Computed outward shift of the neighbours, maximum shift of a host atom and defect formation energy for point defects in crystals that contain antimony

Here we compare 9 point defects in crystals that contain antimony by their outward shift of the neighbours, maximum shift of a host atom and defect formation energy. Every value comes from an r2SCAN calculation in the unnamed code.

| crystal | crystal structure | defect | mean outward shift of neighbours (Å) | max. shift of a host atom (Å) | defect formation energy (eV) |
|---|---|---|---|---|---|
| Al4GaSb5 | Imm2 | Sb-on-Ga antisite, cell of 50 atoms | 0.28 | 0.30 | 1.967 |
| Ga4In2Sb3P3 | Pmm2 | Sb-on-In antisite, cell of 24 atoms | 0.12 | 0.27 | 1.866 |
| GaIn5Sb2P4 | C222 | Sb-on-In antisite (site 1 of 3), cell of 24 atoms | 0.11 | 0.20 | 2.039 |
| GaSb3Te2Se4 | – | Te-on-Sb antisite (next to 6 Se), sheet, cell of 20 atoms | 0.06 | 0.61 | 1.326 |
| K2NbSbO6 | Pmm2 | K vacancy, cell of 39 atoms | 0.03 | 0.05 | 5.024 |
| La4BiSb3 | Pm-3m | La vacancy (next to 2 Bi and 4 Sb), cell of 31 atoms | 0.03 | 0.06 | 5.851 |
| Al4Ga2Sb5As | P3m1 | Ga-on-Al antisite (site 3 of 4), cell of 36 atoms | 0.01 | 0.01 | 0.301 |
| In2Ni9Sb | P4/mmm | Ni vacancy (site 4 of 4), cell of 47 atoms | −0.01 | 0.12 | 0.877 |
| Nb6BiSb | Pm-3 | Nb-on-Sb antisite, cell of 32 atoms | −0.02 | 0.02 | 1.476 |

The Sb-on-Ga antisite in Al4GaSb5 has the largest outward shift of the neighbours in the table, 0.28 Å, while the Nb-on-Sb antisite in Nb6BiSb has the smallest, −0.02 Å. Crystals with a larger outward shift of the neighbours mostly have a larger maximum shift of a host atom as well. With an outward shift of the neighbours of 0.12 Å, the Sb-on-In antisite in Ga4In2Sb3P3 outranks the Te-on-Sb antisite in GaSb3Te2Se4 at 0.06 Å. Its maximum shift of a host atom, however, comes out smaller: 0.27 Å for the Sb-on-In antisite in Ga4In2Sb3P3 against 0.61 Å for the Te-on-Sb antisite in GaSb3Te2Se4. These are neutral defects, with energies given for atoms exchanged with the pure elements.